# Results for crystals that contain tin: minimum direct gap and maximum zone-centre phonon frequency without LO shift

For 13 crystals that contain tin, the minimum direct gap and maximum zone-centre phonon frequency without LO shift were calculated with r2SCAN using GPAW. The results are collected in the following table. The mean atomic mass in the table is not a calculated result but follows directly from the chemical formula.

<table>
<tr><th>crystal</th><th>mean atomic mass (u)</th><th>minimum direct gap (eV)</th><th>max. phonon at Γ, no LO shift (cm⁻¹)</th></tr>
<tr><td>SrGaSnH (P3m1)</td><td>69.3</td><td>0.94</td><td>1245.99</td></tr>
<tr><td>SnC7 (P-43m)</td><td>25.3</td><td>1.66</td><td>1196.82</td></tr>
<tr><td>Si7Sn (I-42m)</td><td>39.4</td><td>0.83</td><td>508.10</td></tr>
<tr><td>Si7Sn (Amm2)</td><td>39.4</td><td>0.54</td><td>494.70</td></tr>
<tr><td>Si7Sn (P-4m2)</td><td>39.4</td><td>0.54</td><td>493.99</td></tr>
<tr><td>Si7Sn (P-43m)</td><td>39.4</td><td>0.41</td><td>486.89</td></tr>
<tr><td>Si3Sn (P3m1)</td><td>50.7</td><td>0.38</td><td>469.35</td></tr>
<tr><td>Si3Ge4Sn (Pmm2)</td><td>61.7</td><td>0.53</td><td>408.30</td></tr>
<tr><td>Si2GeSn (P-4m2)</td><td>61.9</td><td>0.49</td><td>384.10</td></tr>
<tr><td>SiSn (wurtzite)</td><td>73.4</td><td>0.46</td><td>349.20</td></tr>
<tr><td>Mg2Sn (antifluorite)</td><td>55.8</td><td>2.04</td><td>228.06</td></tr>
<tr><td>ZrNiSn (half-Heusler)</td><td>89.5</td><td>1.17</td><td>227.33</td></tr>
<tr><td>Sn3As4 (P-43m)</td><td>93.7</td><td>0.86</td><td>223.40</td></tr>
</table>

The maximum zone-centre phonon frequency without LO shift and the mean atomic mass show a broad tendency to run in opposite directions. Crystals with a higher maximum zone-centre phonon frequency without LO shift mostly have a lower mean atomic mass. Against this tendency, SrGaSnH has a higher maximum zone-centre phonon frequency without LO shift than Si7Sn (P-43m) (1245.99 cm⁻¹ and 486.89 cm⁻¹) but a higher mean atomic mass (69.3 u and 39.4 u). The highest maximum zone-centre phonon frequency without LO shift in the table belongs to SrGaSnH (1245.99 cm⁻¹), whereas the lowest maximum zone-centre phonon frequency without LO shift is found for Sn3As4 (223.40 cm⁻¹).